Crystals of three elements, calculated elastic constant C11 and Debye temperature

This entry records elastic constant C11 and Debye temperature for 14 crystals of three elements. None of the values are measured: each comes from an r2SCAN calculation in the unnamed plane-wave code.

| crystal | C11 (GPa) | elastic Debye temperature (K) |
|---|---|---|
| ZnIn2Se4 (I-4) | 50 | 210 |
| MgCdTe2 (P-4m2) | 61 | 175 |
| InCuTe2 (I-42d) | 68 | 205 |
| AlGa3Sb4 (P-4m2) | 106 | 276 |
| GaIn2As3 (P3m1) | 108 | 271 |
| Ga3SbAs2 (I-4m2) | 128 | 316 |
| ZrNiP2 (P4/nmm) | 276 | 505 |
| ScGaO3 (P6_3cm) | 295 | 646 |
| ZrCuN2 (P3m1) | 321 | 481 |
| NaCoO2 (R-3m) | 364 | 711 |
| CaRuO3 (cubic perovskite) | 410 | 591 |
| V6CoRh (Pm-3) | 437 | 556 |
| Zr3HfN4 (P4/mmm) | 470 | 616 |
| ZrTiC2 (I4_1/amd) | 475 | 788 |

Debye temperature runs from 175 K for MgCdTe2 up to 788 K for ZrTiC2. Where the Debye temperature is higher, the elastic constant C11 is mostly higher as well, though not in every case. ScGaO3 goes against this: its Debye temperature is higher than that of V6CoRh (646 K against 556 K), yet its elastic constant C11 is lower (295 GPa against 437 GPa). NaCoO2 and Zr3HfN4 also break the pattern. Although NaCoO2 has a higher Debye temperature than Zr3HfN4 (711 K and 616 K respectively), its elastic constant C11 is lower: 364 GPa, compared with 470 GPa. Taking only the 3 crystals that contain indium gives a mean Debye temperature of 229 K. The rest of the table gives 515 K.